Computed change in volume per atom, substitution energy and distance to the site's neighbours of point defects in crystals that contain titanium

Below are 19 point defects in crystals that contain titanium with their change in volume per atom, substitution energy and distance to the site's neighbours. The values were calculated with SevenNet-0, using SevenNet 0.13.0.

\begin{tabular}{lrrrrr}
\hline
crystal & crystal structure & defect & change in volume (\%) & substitution energy (eV) & mean distance to neighbours (Å) \\
\hline
Ti3CN2 & P-3m1 & O-doped, cell of 24 atoms & -0.2 & -1.7 & 2.1449 \\
TiSiC2 & P3m1 & P-doped, cell of 48 atoms & 1.1 & -0.9 & 2.4050 \\
Ba2ZrTiO6 & Fm-3m & F-doped, cell of 40 atoms & 0.6 & -0.6 & 2.2087 \\
TiAl & WC type & Si-doped, cell of 36 atoms & -1.2 & -0.5 & 2.8069 \\
Ti2SiGe & Pmmm & Ga-doped, −1.2\% biaxial strain in the (100) plane, cell of 32 atoms & 0.6 & -0.4 & 2.8121 \\
HfTiO4 & I-4m2 & F-doped, cell of 30 atoms & 3.0 & -0.1 & 2.2933 \\
TiAlO3 & R-3 & Zr-doped, cell of 40 atoms & 1.7 & 0.0 & 2.1296 \\
BaTiO3 & R3m & Ca-doped, cell of 45 atoms & -1.3 & 0.2 & 2.8453 \\
TiO2 & C222\_1 & F-doped, cell of 36 atoms & 0.5 & 0.5 & 1.9601 \\
TiCo2 & cubic Laves & Cu-doped, cell of 24 atoms & 0.4 & 0.6 & 2.3609 \\
TiAlCu2 & Heusler & Ag-doped, cell of 32 atoms & 1.5 & 0.6 & 2.7011 \\
Ti2AlGa & Pmmm & Hg-doped, cell of 32 atoms & 0.8 & 0.7 & 2.8904 \\
ThTiB4 & Cmmm & La-doped, cell of 24 atoms & 0.3 & 0.8 & 2.9105 \\
TiGaCu6 & P4/mmm & Hg-doped, cell of 32 atoms & 2.1 & 1.1 & 2.7022 \\
TiIr3 & Cu3Au type & V-doped, cell of 32 atoms & -0.2 & 1.2 & 2.6875 \\
Hf3Ti2N5 & C2/m & C-doped, cell of 30 atoms & 0.3 & 1.4 & 2.1900 \\
TiVC2 & P4/mmm & Mn-doped, cell of 32 atoms & -1.0 & 2.0 & 2.0662 \\
TiTaAl6 & P4/mmm & Pb-doped, cell of 32 atoms & 2.3 & 2.1 & 2.9383 \\
Ti2SnO6 & C2 & Sb-doped, cell of 36 atoms & -0.4 & 5.6 & 1.9124 \\
\hline
\end{tabular}

The substitution energy does not follow the change in volume per atom in any clear way in this set. The substitution energy is highest for Sb-doped Ti2SnO6 (5.6 eV) and lowest for O-doped Ti3CN2 (-1.7 eV). These are neutral defects. The reference for the exchanged atoms is the pure elements.